For 9 films that contain calcium, the band gap, work function and surface energy shown below come from calculations with PBEsol, run in VASP 6.6.1.

```
crystal	crystal structure	film	band gap (eV)	work function (eV)	surface energy (J/m²)
CaZrCo4Si4(010)	C2/m	5.7 Å	0.000	4.285	2.37
CaNi2Si(10-10)	P6_3/mmc	6.8 Å	0.000	3.476	1.85
CaNi2Si2(100)	I4/mmm	3.9 Å	0.000	3.960	1.53
Ca3SnH2(110)	Cmcm	6.9 Å	0.000	2.900	0.85
CaLaCd2(110)	Heusler	8.1 Å	0.000	3.267	0.83
Ca3Hg2(100)	P4/mbm	16.7 Å	0.000	3.048	0.74
CaCd(110)	CsCl type	10.7 Å	0.000	3.224	0.71
Ca2Cu(010)	Pnma	6.2 Å	0.000	3.035	0.70
Ca2In(010)	Pnma	5.3 Å	0.000	2.868	0.60
```

CaZrCo4Si4(010) tops the list for surface energy with 2.37 J/m², while Ca2In(010) comes last with 0.60 J/m². Where the work function is larger, the surface energy is mostly higher too. The tendency has exceptions, among them CaCd(110) and Ca3SnH2(110). Although the work function of CaCd(110) is larger, at 3.224 eV against 2.900 eV, its surface energy is lower: 0.71 J/m² against 0.85 J/m². Among the 3 crystals that contain silicon, the mean surface energy is 1.92 J/m². For all the others it is 0.74 J/m².